**Calculated electronic permittivity, effective electron mass, effective hole mass and static permittivity of crystals of space group R3m that contain oxygen**

The table lists the electronic permittivity, effective electron mass, effective hole mass and static permittivity of 6 crystals of space group R3m that contain oxygen, calculated with PBEsol in VASP.

\begin{tabular}{lrrrr}
\hline
crystal & electronic relative permittivity & electron mass (mₑ) & hole mass (mₑ) & static relative permittivity \\
\hline
NaPCO & 3.00 & 1.48 & 1.25 & 9.68 \\
HfGeO3 & 4.93 & 0.62 & 1.36 & 15.23 \\
NaBrO3 & 3.09 & 0.60 & 0.92 & 8.38 \\
K2IBrO6 & 3.49 & 0.51 & 0.89 & 8.50 \\
LuGaO3 & 5.08 & 0.24 & 1.68 & 51.53 \\
GaInO3 & 4.62 & 0.12 & 2.29 & 12.28 \\
\hline
\end{tabular}

The effective hole mass ranges from 0.89 mₑ for K2IBrO6 to 2.29 mₑ for GaInO3. The effective hole mass and the static permittivity tend to rise together. Compare NaBrO3 with K2IBrO6: the effective hole mass is 0.92 mₑ and 0.89 mₑ, so NaBrO3 has the larger effective hole mass. The static permittivity of NaBrO3 (8.38) is nevertheless lower than that of K2IBrO6 (8.50).